**Band gaps, calculated for crystals that contain germanium**

Calculated values of band gaps are given for 6 crystals that contain germanium. The calculations used HSE06 in VASP. Structures come from an earlier relaxation with PBE. The mean atomic mass column follows directly from each formula and was not calculated.

```
crystal             mean atomic mass (u)  band gap (eV)
GeCO4 (F-43m)                       24.8          4.916
Zr2GeO6 (C2)                        39.0          6.092
La2SiGeO7 (Cm)                      44.6          5.968
GeSn (wurtzite)                     95.7          0.000
GeSn2Te2Se (P3m1)                  107.4          0.601
Ge2Sn4Te5Se (P3m1)                 111.4          0.500
```

Of all the entries, Zr2GeO6 has the largest band gap, at 6.092 eV. The smallest band gap, 0.000 eV, is found for GeSn. As a tendency, a larger band gap goes with a lower mean atomic mass. Zr2GeO6 and GeCO4 run against this: Zr2GeO6 has the larger band gap (6.092 eV against 4.916 eV), yet its mean atomic mass is higher, 39.0 u against 24.8 u. The mean band gap is 5.659 eV over the 3 crystals that contain oxygen and 0.367 eV over the remainder.